Each row of the table is one of 6 sheets that contain sulfur, and the columns give the electron affinity, band gap and ionisation energy. All values come from calculations with LDA, run in ABINIT. All crystal structures in this set come from an earlier relaxation with r2SCAN+D3(BJ).

```
crystal          form  electron affinity (eV)  band gap (eV)  ionisation energy (eV)
WS2          4 layers                    4.28            1.1                     5.4
WSeS     single layer                    3.95            1.7                     5.6
SiS2         3 layers                    4.32            1.4                     5.7
W3MoS8   single layer                    4.27            1.8                     6.0
ZrS2         4 layers                    5.62            0.9                     6.5
SnS2         4 layers                    5.53            1.3                     6.9
```

The ionisation energy ranges from 5.4 eV for WS2 to 6.9 eV for SnS2. Looking at the electron affinity and the ionisation energy side by side, the two tend to rise together.

Not every pair follows the trend. WS2, whose electron affinity is larger than that of WSeS (4.28 eV versus 3.95 eV), has an ionisation energy of 5.4 eV, which is lower than the 5.6 eV found for WSeS. The 3 crystals that contain tungsten have a mean ionisation energy of 5.7 eV, and the others one of 6.4 eV.